The table lists the minimum optical phonon frequency, maximum zone-centre phonon frequency without LO shift and density of 9 crystals of space group Cmmm that contain selenium, calculated with PET-MAD-S 1.6 in UPET.

```
crystal,min. optical phonon at Γ (cm⁻¹),"max. phonon at Γ, no LO shift (cm⁻¹)",density (g/cm³)
MoTe2Se9,-289.5,297,3.87
TaVSe5,-128.4,316,4.02
MoSeO6,-186.5,1012,4.28
NbPSe4,-123.9,280,5.26
NbAsSe4,-133.0,229,5.43
NbSbSe4,-117.1,218,5.47
NbBiSe4,-117.0,221,6.07
GaIn3Se4,-55.9,153,6.16
SnPb7Se4S4,-135.2,212,7.48
```

The density tended to fall as the maximum zone-centre phonon frequency without LO shift rose. One deviation concerned MoSeO6 and MoTe2Se9. Although MoSeO6 had the higher maximum zone-centre phonon frequency without LO shift, with 1012 cm⁻¹ against 297 cm⁻¹, its density (4.28 g/cm³) was higher than that of MoTe2Se9 (3.87 g/cm³). In the series NbPSe4 5.26 g/cm³, NbAsSe4 5.43 g/cm³, NbSbSe4 5.47 g/cm³, NbBiSe4 6.07 g/cm³, where only one element changed down its group, the density grew with each step. Of the crystals listed, SnPb7Se4S4 had the highest density (7.48 g/cm³) and MoTe2Se9 the lowest (3.87 g/cm³). The table reported imaginary phonon frequencies as negative numbers. Any such entry meant that the structure was not stable in the given form.